# Computed density and volume per atom of crystals that contain yttrium

For 12 crystals that contain yttrium I calculated the density and volume per atom with LDA, running the calculations in CP2K. The results are in the table that follows. The mean atomic mass is given by the formula and does not depend on the calculations. The volumes here come from LDA, which usually makes them slightly smaller than measured and the densities slightly too high.

| crystal | structure | density (g/cm³) | mean atomic mass (u) | volume per atom (Å³) |
|---|---|---|---|---|
| Y5InN6 | C2/m | 6.489 | 54 | 13.72 |
| YAl3N4 | P3m1 | 3.978 | 28 | 11.79 |
| YInO3 | R3c | 6.338 | 50 | 13.19 |
| YHg | CsCl type | 10.169 | 145 | 23.64 |
| Y3AlGa3InN8 | Pm | 5.495 | 46 | 13.78 |
| YAl2Si2 | P-3m1 | 3.473 | 40 | 19.04 |
| Y2ScInN4 | Cm | 6.374 | 49 | 12.82 |
| YNi4B | P6/mmm | 8.004 | 56 | 11.57 |
| Y2AlGaN4 | P2/m | 6.076 | 41 | 11.29 |
| Y2AsPO8 | I-4m2 | 4.714 | 34 | 12.08 |
| Y2Sc5N7 | R-3m | 5.060 | 36 | 11.74 |
| Y2MgNiCu | Cmmm | 5.547 | 65 | 19.42 |

A higher density usually goes with a higher mean atomic mass here. Compare Y2ScInN4 with Y2MgNiCu. Although Y2ScInN4 has the higher density, 6.374 g/cm³ against 5.547 g/cm³, its mean atomic mass of 49 u is lower than that of Y2MgNiCu, 65 u. Compared with Y2ScInN4, Y2MgNiCu has the heavier atoms and still the lower density, because its volume per atom of 19.42 Å³ exceeds the 12.82 Å³ of Y2ScInN4. The tendency is likewise broken by Y2AsPO8 and YAl2Si2: the density is higher for Y2AsPO8 (4.714 g/cm³) than for YAl2Si2 (3.473 g/cm³), but the mean atomic mass is lower for Y2AsPO8 (34 u) than for YAl2Si2 (40 u). The volume per atom explains why YAl2Si2 is less dense than Y2AsPO8 despite its heavier atoms. It is 19.04 Å³ for YAl2Si2 but only 12.08 Å³ for Y2AsPO8.